Electron affinity, band gap and ionisation energy of films with (001) faces

For 12 films with (001) faces I computed electron affinity, band gap and ionisation energy at the rSCAN level in VASP 6.6.1. The table gives the values. The crystal structures were relaxed beforehand with r2SCAN.

```
crystal       crystal structure                     film  electron affinity (eV)  band gap (eV)  ionisation energy (eV)
NaH(001)              rock salt                   12.0 Å                    0.77            3.7                    4.46
SrH2(001)                  Pnma                   10.8 Å                    1.18            3.4                    4.63
MgO(001)              rock salt                   12.6 Å                    1.25            4.3                    5.54
CsI(001)                      –  12 Å, Cs at the surface                    1.29            4.4                    5.71
Li4HN(001)               I4_1/a                    7.4 Å                    1.42            1.1                    2.54
LiScO2(001)            P4_12_12                    8.2 Å                    1.44            3.9                    5.30
CsRb2I3(001)                  –  12 Å, Rb at the surface                    1.66            4.2                    5.86
CaCl2(001)                 Pnnm                    4.1 Å                    2.16            6.2                    8.38
KHgSe(001)                 C2/m                   14.5 Å                    2.44            1.1                    3.50
InCl(001)                  Cmcm                    9.0 Å                    3.30            2.1                    5.45
CdCl2(001)                 Pnnm                    3.9 Å                    4.30            4.0                    8.28
CsAg2I3(001)                  –  12 Å, Ag at the surface                    5.50            1.2                    6.72
```

In most cases I see a larger band gap go along with a higher ionisation energy. An exception is CsAg2I3(001): its ionisation energy (6.72 eV) is higher than that of LiScO2(001) (5.30 eV), yet its band gap (1.2 eV) is smaller than that of LiScO2(001) (3.9 eV).

Comparing CdCl2(001) with CsI(001) gives another exception. CdCl2(001) has the higher ionisation energy, 8.28 eV compared with 5.71 eV. Its band gap, however, is smaller, with 4.0 eV for CdCl2(001) and 4.4 eV for CsI(001). Although the ionisation energy of CaCl2(001) (8.38 eV) is close to that of CdCl2(001) (8.28 eV), their band gaps differ clearly, at 6.2 eV and 4.0 eV.